**How crystals of space group C222 compare: band gaps**

We calculated the band gaps of 13 crystals of space group C222. The method was LDA, and the program was Quantum ESPRESSO. The results fill the table below. The crystal structures were relaxed beforehand with a different method, PBEsol. The mean atomic mass is not a calculated result. It follows directly from each formula. The band gaps here come from LDA. Such values are usually smaller than measured ones.

<table>
<tr><th>crystal</th><th>mean atomic mass (u)</th><th>band gap (eV)</th></tr>
<tr><td>In8CdAu</td><td>122.8</td><td>0.000</td></tr>
<tr><td>In8CdNi</td><td>109.0</td><td>0.000</td></tr>
<tr><td>ZrHf3Si8</td><td>70.9</td><td>0.000</td></tr>
<tr><td>WMo2Si6</td><td>60.5</td><td>0.000</td></tr>
<tr><td>Zr2HfTiO8</td><td>44.7</td><td>2.976</td></tr>
<tr><td>ZrV3Si8</td><td>39.1</td><td>0.000</td></tr>
<tr><td>ZrTi3Si8</td><td>38.3</td><td>0.000</td></tr>
<tr><td>HfTi3O8</td><td>37.5</td><td>2.211</td></tr>
<tr><td>HfSi2O6</td><td>36.7</td><td>4.787</td></tr>
<tr><td>Ti2GeO6</td><td>29.4</td><td>3.722</td></tr>
<tr><td>Si2GeO6</td><td>25.0</td><td>4.490</td></tr>
<tr><td>TiSi2O6</td><td>22.2</td><td>4.209</td></tr>
<tr><td>GeC2O6</td><td>21.4</td><td>4.281</td></tr>
</table>

7 crystals in the table contain oxygen. Their mean band gap is 3.811 eV. For the rest, it is 0.000 eV. There is a clear trend. A larger band gap tends to come with a lower mean atomic mass. A few crystals may break it. The tendency does not hold for HfSi2O6 and TiSi2O6. With 4.787 eV against 4.209 eV, HfSi2O6 has the larger band gap, but with 36.7 u against 22.2 u, its mean atomic mass is higher.